This table gives calculated values of the density, lattice parameter c and volume per atom for 9 crystals of the NiAs type. All calculations were carried out with revTPSS in VASP 6.6.1.

```json
[
  {"crystal": "PtBi", "density (g/cm³)": 14.851, "c (Å)": 5.48, "volume per atom (Å³)": 22.6},
  {"crystal": "AuSn", "density (g/cm³)": 11.674, "c (Å)": 5.54, "volume per atom (Å³)": 22.5},
  {"crystal": "WSb", "density (g/cm³)": 12.024, "c (Å)": 5.18, "volume per atom (Å³)": 21.1},
  {"crystal": "PtSi", "density (g/cm³)": 11.865, "c (Å)": 5.28, "volume per atom (Å³)": 15.6},
  {"crystal": "PaN", "density (g/cm³)": 13.477, "c (Å)": 6.07, "volume per atom (Å³)": 15.1},
  {"crystal": "CrS", "density (g/cm³)": 4.973, "c (Å)": 5.77, "volume per atom (Å³)": 14.0},
  {"crystal": "BAs", "density (g/cm³)": 5.853, "c (Å)": 5.46, "volume per atom (Å³)": 12.2},
  {"crystal": "NbN", "density (g/cm³)": 8.167, "c (Å)": 5.61, "volume per atom (Å³)": 10.9},
  {"crystal": "GaN", "density (g/cm³)": 7.175, "c (Å)": 5.06, "volume per atom (Å³)": 9.7}
]
```

On the whole, the density is higher where the volume per atom is larger. Compare AuSn with PaN: AuSn has the larger volume per atom (22.5 Å³ against 15.1 Å³) but the lower density (11.674 g/cm³ against 13.477 g/cm³).

Another pair that breaks the pattern is CrS and NbN. Although CrS has the larger volume per atom, at 14.0 Å³ compared with 10.9 Å³, its density of 4.973 g/cm³ is lower than that of NbN, which is 8.167 g/cm³. For any crystal, the density is the mean atomic mass divided by the volume per atom. Taking the mass in u and the volume in Å³, a factor of 1.6605 gives the density in g/cm³. Of the crystals in the table, PtBi has the highest density (14.851 g/cm³) and CrS the lowest density (4.973 g/cm³).